# Crystals of three elements: elastic constant C33 and formation energy

The table that follows gathers 10 crystals of three elements together with their elastic constant C33 and formation energy. The values are not measured but calculated, with SevenNet-l3i5+D3(BJ) as implemented in SevenNet.

| crystal | C33 (GPa) | formation energy (eV/atom) |
|---|---|---|
| MgCdTe2 (I-42d) | 46.6 | -0.586 |
| Ga2InAs3 (P6_3mc) | 104.3 | -0.235 |
| LaH2F (P6/mmm) | 288.5 | -1.709 |
| LiAsO3 (R-3c) | 78.3 | -1.381 |
| MgZnSe2 (R3m) | 85.8 | -0.929 |
| Mg3Zn2O5 (R-3m) | 293.5 | -2.246 |
| GdScF6 (P-3m1) | 314.1 | -3.989 |
| GaIn3Se4 (P3m1) | 36.0 | -0.485 |
| Zr3HfS8 (R-3m) | 50.8 | -1.639 |
| ZrGeO4 (I4_1/amd) | 416.4 | -2.559 |

A higher formation energy goes, in most cases, with a lower elastic constant C33. I note an exception in Ga2InAs3 and Zr3HfS8. Although Ga2InAs3 has a higher formation energy (-0.235 eV/atom) than Zr3HfS8 (-1.639 eV/atom), its elastic constant C33 of 104.3 GPa is higher than the 50.8 GPa found for Zr3HfS8.